Computed formation energy and mean nearest-neighbour distance of selected crystals that contain gallium

The table below gives the formation energy and mean nearest-neighbour distance of 14 crystals that contain gallium, which I calculated with LDA in SIESTA.

| crystal | structure | formation energy (eV/atom) | mean nearest-neighbour distance (Å) |
|---|---|---|---|
| Al4GaN5 | Imm2 | -1.737 | 1.88 |
| Al3Ga2InN6 | Pm | -1.309 | 1.90 |
| Mg2Al3GaO8 | R-3m | -3.272 | 1.92 |
| AlGaSbN | R3m | -0.308 | 2.10 |
| Sc2AlGa2N5 | R3m | -1.563 | 2.11 |
| GaP | wurtzite | -0.389 | 2.34 |
| Al2GaAs2P | P3m1 | -0.469 | 2.40 |
| Al2Ga2As3P | Pm | -0.426 | 2.40 |
| Ga5As4P | R3m | -0.344 | 2.41 |
| Ga2InAs3 | Cm | -0.286 | 2.47 |
| Ga3In2Sb3P2 | Imm2 | -0.163 | 2.48 |
| GaInSe2 | P-6m2 | -0.516 | 2.53 |
| GaTlTeSe | P-3m1 | -0.209 | 2.65 |
| GaInGeTe4 | I-4m2 | -0.071 | 2.83 |

Crystals with a higher formation energy mostly have a larger mean nearest-neighbour distance as well. The tendency does not hold for AlGaSbN and GaInSe2. Although AlGaSbN has the higher formation energy, -0.308 eV/atom compared with -0.516 eV/atom, its mean nearest-neighbour distance of 2.10 Å is smaller than the 2.53 Å of GaInSe2. Of all entries, GaInGeTe4 shows the highest formation energy (-0.071 eV/atom) and Mg2Al3GaO8 the lowest (-3.272 eV/atom). Mean formation energy: -1.298 eV/atom for the 7 crystals that contain aluminium, -0.283 eV/atom for the rest.